**Crystals of three elements: shear modulus, elastic constant C12 and longitudinal speed of sound**

For 8 crystals of three elements, we calculated the shear modulus, elastic constant C12 and longitudinal speed of sound with PET-OMat-S in UPET 0.3.1, and the results are listed in the table.

```
crystal	structure	shear modulus (GPa)	C12 (GPa)	longitudinal speed of sound (km/s)
HfCdN2	I4_1/amd	82.96	163.78	5.24
Al4Pt3Ir	R3	74.49	140.80	4.81
Ru4Ge3Pb	R3	56.02	113.66	4.56
Co3PbN	Pm-3m	65.26	104.27	4.63
NbMnSb2	P-3m1	50.49	57.22	4.46
Fe4Ni3Pt	P4/mmm	87.27	131.68	5.25
YCoGe5	P4/mmm	25.92	74.63	4.16
Sc3In2N5	I4/mmm	115.55	64.42	7.50
```

The highest longitudinal speed of sound in the table belongs to Sc3In2N5, at 7.50 km/s, and the lowest to YCoGe5, at 4.16 km/s. There is no crystal that breaks the pattern: the order by shear modulus is the order by longitudinal speed of sound. Among the crystals that contain nitrogen, of which there are 3, the longitudinal speed of sound averages 5.79 km/s. The rest of the table averages 4.65 km/s.